## Computed values of maximum atomic spin moments for crystals of three elements

For 18 crystals of three elements, the table gives the maximum atomic spin moments as calculated with LDA in SIESTA. The structures entering these calculations are those obtained earlier by relaxation with PBE+D3(BJ). The mean atomic mass is not a result of the calculations but follows directly from the formula.

| crystal | structure | max. spin moment of an atom (μB) | mean atomic mass (u) |
|---|---|---|---|
| TaReS4 | P-6m2 | 0.000 | 82.57 |
| MoAsF | P-6m2 | 0.519 | 63.29 |
| Zr3VS8 | P2/m | 1.075 | 48.42 |
| Mn2FeO6 | Cmce | 2.712 | 29.08 |
| VAuO2 | R-3m | 0.852 | 69.98 |
| NbVSe4 | P-6m2 | 0.823 | 76.62 |
| V2SeS3 | P3m1 | 0.591 | 46.17 |
| VSbTe4 | P-6m2 | 0.879 | 113.85 |
| VSn4S10 | C2/m | 0.955 | 56.43 |
| VTeSe | P3m1 | 0.689 | 85.84 |
| CrSiTe3 | R-3 | 3.031 | 92.58 |
| HfVS4 | P-6m2 | 0.645 | 59.61 |
| VSn2Se6 | P-3m1 | 1.513 | 84.69 |
| VSnS4 | P3m1 | 1.115 | 49.65 |
| VSnSe4 | P-3m1 | 1.395 | 80.92 |
| VAlSe4 | P2/m | 0.280 | 65.63 |
| Co5SbO12 | C2/m | 0.509 | 33.80 |
| VPSe4 | P-6m2 | 0.748 | 66.30 |

Between maximum atomic spin moment and mean atomic mass, the values in the table reveal no clear connection. With 3.031 μB, CrSiTe3 has the largest maximum atomic spin moment of all, while the maximum atomic spin moment of TaReS4, 0.000 μB, is the smallest in the table.